### Calculated effective electron mass, mean nearest-neighbour distance and formation energy of crystals of three elements

Calculations with r2SCAN in VASP 6.6.1 were carried out for 10 crystals of three elements. The table gives the resulting effective electron mass, mean nearest-neighbour distance and formation energy.

```
crystal   structure  electron mass (mₑ)  mean nearest-neighbour distance (Å)  formation energy (eV/atom)
In8As5P3         P2                0.03                               2.5917                       -0.38
Al2BP3         P3m1                0.35                               2.1754                       -0.40
Ga5InN6        P3m1                0.16                               1.9568                       -0.53
ZnHgS2          R3m                0.10                               2.3871                       -0.55
Y4P2Te3       P-43m                0.28                               2.9034                       -1.02
K2PdBr4      P4/mmm                0.82                               2.7287                       -1.45
Na4SnO3          Cc                1.35                               2.1659                       -1.58
MgBe3O4       I-42m                0.48                               1.6963                       -2.89
AlPO4        P3_121                0.51                               1.5597                       -2.93
LuNbO4         P2/c                2.28                               1.9614                       -3.47
```

At the two ends of the range in formation energy are LuNbO4, with -3.47 eV/atom, and In8As5P3, with -0.38 eV/atom. As a rule, the crystals whose formation energy is higher are those whose effective electron mass is smaller. The tendency is not without exceptions. One departure from the trend concerns Al2BP3 and ZnHgS2. With a formation energy of -0.40 eV/atom, Al2BP3 lies above ZnHgS2 at -0.55 eV/atom, but its effective electron mass, 0.35 mₑ, is larger than that of ZnHgS2, 0.10 mₑ. The tendency likewise fails for K2PdBr4 relative to MgBe3O4. With values of -1.45 eV/atom and -2.89 eV/atom, the formation energy of K2PdBr4 is higher, whereas its effective electron mass (0.82 mₑ) is larger than that of MgBe3O4 (0.48 mₑ). The mean formation energy is -2.72 eV/atom for the 4 crystals that contain oxygen and -0.72 eV/atom for all other crystals in the table.